## Volume per atom and density in a set of crystals of space group P-4m2 that contain phosphorus

For this report, the volume per atom and density of 10 crystals of space group P-4m2 that contain phosphorus were calculated with PET-MAD-S 1.6 using UPET, and the results are collected in the following table. It should be said that the mean atomic mass does not come from the calculations but simply from the formula of each crystal.

\begin{tabular}{lrrr}
\hline
crystal & mean atomic mass (u) & volume per atom (Å³) & density (g/cm³) \\
\hline
In2SbP & 95.6 & 30.06 & 5.3 \\
In2AsP & 83.9 & 27.03 & 5.2 \\
Zn3Sn2PbP6 & 68.9 & 23.13 & 4.9 \\
GaSbP2 & 63.4 & 24.72 & 4.3 \\
Ga2AsP & 61.3 & 21.50 & 4.7 \\
Ga4AsP3 & 55.8 & 20.84 & 4.4 \\
Al2GaInP4 & 45.3 & 21.66 & 3.5 \\
ScGaP2 & 44.2 & 23.08 & 3.2 \\
B2SbP & 43.6 & 14.58 & 5.0 \\
Al2AsP & 40.0 & 21.70 & 3.1 \\
\hline
\end{tabular}

At 5.3 g/cm³, the density of In2SbP is the highest in the table, whereas Al2AsP has the lowest density, with 3.1 g/cm³. Crystals with a higher density tend to have a higher mean atomic mass as well, although this is a general tendency and not a strict rule. B2SbP does not follow this trend, however: its density is higher than that of GaSbP2 (5.0 g/cm³ against 4.3 g/cm³), yet its mean atomic mass, 43.6 u, is lower than the 63.4 u of GaSbP2. The reason GaSbP2 is less dense than B2SbP, despite its heavier atoms, lies entirely in the space they occupy. The volume per atom of GaSbP2 is 24.72 Å³, compared with 14.58 Å³ for B2SbP, and because density equals mean atomic mass divided by volume per atom, this outweighs the difference in mass. Moving down the group in Al2AsP 3.1 g/cm³, Ga2AsP 4.7 g/cm³, In2AsP 5.2 g/cm³, where only one element is varied, the density becomes larger with each step.